Comparing elastic constant C44 and elastic constant C33 among crystals that contain nickel

In this example we consider 13 crystals that contain nickel. For each of them the elastic constant C44 and elastic constant C33 were calculated at the PET-OMat-S level using UPET, and the results are collected in the following table.

```
crystal             C44 (GPa)  C33 (GPa)
Ni3Pt2Ru3 (P4mm)        151.2      323.6
NiWP2 (P-3m1)           134.0      308.0
MnFeNi9Pd (P4mm)        120.5      252.4
NiCu2Ag (I-4m2)          68.0      174.7
Zn3Ni3AuPt (P-4m2)       66.4      190.4
Ni4PdPt2 (R3m)           62.7      327.0
TiNiSi2 (P4/mmm)         60.5      214.1
Cd2Fe3Ni3C2 (P4mm)       58.1      285.4
Co2NiIrSi8 (R3m)         50.4      226.3
NiAg (WC type)           38.6      225.9
NaScNi4Si2 (P-6m2)       26.2       66.4
Ni2Bi3 (P-3m1)           17.9       69.3
Al6NiCu (P-6m2)          16.9      159.3
```

When we compare elastic constant C33 and elastic constant C44, we find that the two tend to rise together: a higher elastic constant C33 mostly goes with a higher elastic constant C44. Not every crystal fits this picture. For Cd2Fe3Ni3C2 the elastic constant C33 is 285.4 GPa, which is higher than the 174.7 GPa of NiCu2Ag, but for NiCu2Ag the elastic constant C44 is 68.0 GPa, and that of Cd2Fe3Ni3C2, 58.1 GPa, is lower.